The following table contains calculated values of the formation energy, maximum atomic spin moment and volume per atom for 21 crystals of space group I4/mcm. The calculations were carried out in VASP with PBE. Unlike the other columns, the mean atomic mass was not calculated but derived from the formula.

```
crystal,mean atomic mass (u),formation energy (eV/atom),max. spin moment of an atom (μB),volume per atom (Å³)
Co2B,42.89,-0.25,1.05,8.7
VFe4PC2,41.16,-0.03,1.03,9.4
GaFe5C2,46.62,0.22,1.97,9.9
MnFe4GeB2,46.57,-0.25,2.19,10.2
V4CoGeB2,44.62,-0.50,0.59,11.1
MnCr4Si3,43.40,-0.19,1.89,12.2
LaNi9Si4,55.68,-0.59,0.00,12.6
Ni2Ir,103.20,0.36,0.37,13.5
Nb9Co4Ge,81.75,-0.18,0.00,15.8
MgV4Ru,54.86,0.44,0.00,16.2
V4MnSb2,71.75,-0.09,0.00,16.5
TiV2Sn,67.12,0.09,0.00,16.6
MnPdGe4,75.31,-0.03,2.86,16.7
Mn4NiSb2,74.57,0.07,3.26,16.8
FeAgGe4,75.71,0.08,0.61,16.8
BaFe4Cu5Sn4,82.38,-0.05,2.54,17.2
Mn4CoBi2,99.52,0.22,3.47,18.6
Ti4MnTl2,93.60,-0.02,0.00,19.8
CrSb2,98.51,0.15,2.23,20.5
Hf4CoSb2,145.20,-0.48,0.00,21.7
In4CdCo,105.10,0.07,0.00,22.0
```

No clear relation between the maximum atomic spin moment and the formation energy is seen in this table. The 7 crystals that contain manganese have a mean maximum atomic spin moment of 1.95 μB, the others one of 0.74 μB.